Selenium-doped crystals: change in volume per atom and gap between filled and empty levels

Here 13 selenium-doped crystals are compared by their change in volume per atom and gap between filled and empty levels, each value calculated with PBE+D3(BJ) as implemented in the unnamed code.

```
crystal    crystal structure                                                                defect  change in volume (%)  gap between filled and empty levels (eV)
WMo3S8                  Pmm2                                            Se-doped, cell of 24 atoms                  0.94                                     0.768
HfTiCl8                   P2                                            Se-doped, cell of 30 atoms                  0.14                                     0.748
BiI                     C2/m                                            Se-doped, cell of 24 atoms                 -2.39                                     0.000
ScCl3                    R-3  Se-doped, +1.5% biaxial strain in the (0001) plane, cell of 32 atoms                  0.14                                     0.813
W3MoS8                  Pmm2                                            Se-doped, cell of 24 atoms                  0.93                                     0.803
Mo4Te3S5                P3m1                                            Se-doped, cell of 48 atoms                  0.43                                     0.000
ZrPCl                   P3m1  Se-doped, +2.4% biaxial strain in the (0001) plane, cell of 27 atoms                 -1.35                                     0.000
SbI3Cl8                  P-1                                            Se-doped, cell of 36 atoms                  0.24                                     0.391
WS2                      R3m                                            Se-doped, cell of 36 atoms                  0.65                                     0.901
Bi4Te3                  R-3m                                            Se-doped, cell of 28 atoms                 -0.89                                     0.132
Ir2Br3Cl3                 Pm                                            Se-doped, cell of 32 atoms                 -0.01                                     0.472
ZrHfBr8                   P2                                            Se-doped, cell of 40 atoms                 -0.11                                     0.401
CaMgCl4                 C2/m                                            Se-doped, cell of 36 atoms                  0.59                                     0.580
```

Next, set gap between filled and empty levels against change in volume per atom. On the whole, the crystals with a larger gap between filled and empty levels are those with a larger change in volume per atom. Se-doped Ir2Br3Cl3 runs against this trend. Its gap between filled and empty levels is larger than that of Se-doped Mo4Te3S5 (0.472 eV against 0.000 eV), yet its change in volume per atom is smaller (-0.01 % against 0.43 %). Likewise, compare Se-doped ScCl3 with Se-doped CaMgCl4. The gap between filled and empty levels of Se-doped ScCl3 is larger (0.813 eV versus 0.580 eV), and still its change in volume per atom of 0.14 % is smaller than that of Se-doped CaMgCl4, which is 0.59 %. Of all entries, Se-doped WMo3S8 shows the largest change in volume per atom (0.94 %), while Se-doped BiI shows the smallest (-2.39 %).